# Maximum atomic spin moment and band gap on the k-point mesh for crystals that contain bismuth: calculated values

Here we have 9 crystals that contain bismuth. Their maximum atomic spin moment and band gap on the k-point mesh were computed with r2SCAN, using VASP. The geometries come from an earlier relaxation with PBE+U. Gaps under 0.1 eV are given as zero. The mean atomic mass column is not a result of the calculations but follows from the formula.

```
crystal	structure	max. spin moment of an atom (μB)	mean atomic mass (u)	gap on the k-point mesh (eV)
Sr2CrBiO5	Ima2	2.9	57	0.3
V2In2Bi2O9	Pbam	1.8	60	0.5
NiPbBiO5	C2/m	1.7	69	0.0
TiCrBiO5	C2/m	2.8	49	1.2
Mn7BiO12	Cm	3.9	39	0.0
SrCr2Bi2O7	C2	2.8	60	1.6
VMnBiO5	P-1	4.5	49	1.5
SrMn2Bi2O8	R-3	2.8	57	1.2
MnMoBiO6	C2	3.8	51	0.4
```

The largest maximum atomic spin moment in the table belongs to VMnBiO5 (4.5 μB), the smallest to NiPbBiO5 (1.7 μB). For most of these crystals, a larger maximum atomic spin moment goes along with a lower mean atomic mass. The tendency does not hold for Sr2CrBiO5 compared with TiCrBiO5. Although the maximum atomic spin moment of Sr2CrBiO5 is larger, at 2.9 μB against 2.8 μB, its mean atomic mass of 57 u is higher than the 49 u of TiCrBiO5. Averaged over the 4 crystals that contain manganese, the maximum atomic spin moment is 3.8 μB, compared with 2.4 μB for the rest.